## Computed volume per atom and band gap of crystals that contain barium

The table below lists the volume per atom and band gap of 17 crystals that contain barium, calculated with r2SCAN in GPAW 26.7.0. Calculations of this kind do not tell us whether all of these crystals can be made. Some of them exist only on paper.

<table>
<tr><th>crystal</th><th>volume per atom (Å³)</th><th>band gap (eV)</th></tr>
<tr><td>BaAs2 (P6/mmm)</td><td>28.829</td><td>0.0</td></tr>
<tr><td>BaGa3Au2 (P-3m1)</td><td>22.528</td><td>0.0</td></tr>
<tr><td>Ba2TaFeO6 (P4/mmm)</td><td>13.561</td><td>0.0</td></tr>
<tr><td>BaB6 (Pm-3m)</td><td>11.116</td><td>0.0</td></tr>
<tr><td>BaCd2P2 (P-3m1)</td><td>25.806</td><td>1.1</td></tr>
<tr><td>BaH2 (fluorite)</td><td>21.222</td><td>1.5</td></tr>
<tr><td>Ba2Li2CS (P-6m2)</td><td>22.224</td><td>0.7</td></tr>
<tr><td>BaH2 (rutile)</td><td>25.204</td><td>2.2</td></tr>
<tr><td>Ba2VInO6 (P4/mmm)</td><td>13.730</td><td>0.0</td></tr>
<tr><td>Ba2ZrHfO6 (P4/mmm)</td><td>14.749</td><td>3.8</td></tr>
<tr><td>BaFe2P2 (I4/mmm)</td><td>17.938</td><td>0.0</td></tr>
<tr><td>BaBe2P2 (I4/mmm)</td><td>18.279</td><td>0.4</td></tr>
<tr><td>Ba3WO6 (R-3)</td><td>18.662</td><td>3.4</td></tr>
<tr><td>BaSrZrHfO6 (P4mm)</td><td>14.420</td><td>3.9</td></tr>
<tr><td>BaSrPb6 (Fm-3m)</td><td>32.295</td><td>0.0</td></tr>
<tr><td>BaSrPb4 (P2/m)</td><td>36.575</td><td>0.0</td></tr>
<tr><td>Ba3SnO4 (I4/mmm)</td><td>20.017</td><td>0.0</td></tr>
</table>

If you sort the crystals by band gap, the volume per atom column shows no clear pattern. The volume per atom ranges from 11.116 Å³ for BaB6 to 36.575 Å³ for BaSrPb4.